### Calculated band gaps for crystals that contain tin

For 11 crystals that contain tin we calculated the band gaps with rSCAN in GPAW 26.7.0, and the results are gathered in the table below. Structure relaxation was done separately with r2SCAN before the calculations shown here. The mean atomic mass is not a result of the calculations but follows directly from the chemical formula.

```
crystal	structure	band gap (eV)	mean atomic mass (u)
Si2SnCO8	C2	3.755	26.2
SnO2	Pccn	1.201	50.2
GeSnSeS	R3m	0.404	75.6
Si7Sn	P-43m	0.389	39.4
Si4GeSn	P3m1	0.359	50.6
CdSnSeS	R3m	0.292	85.5
GeSn3	Cc	0.000	107.2
Si5Sn2Pb	Cmm2	0.000	73.1
NbSnS2	P6_3/mmc	0.000	68.9
SiSnPbC	P3m1	0.000	91.5
Ge3Sn	Cc	0.000	84.1
```

Crystals with a larger band gap mostly have a lower mean atomic mass, although the trend is not strict. CdSnSeS and Si5Sn2Pb break the pattern: CdSnSeS has the larger band gap of the two (0.292 eV versus 0.000 eV), and still its mean atomic mass (85.5 u) is higher than that of Si5Sn2Pb (73.1 u).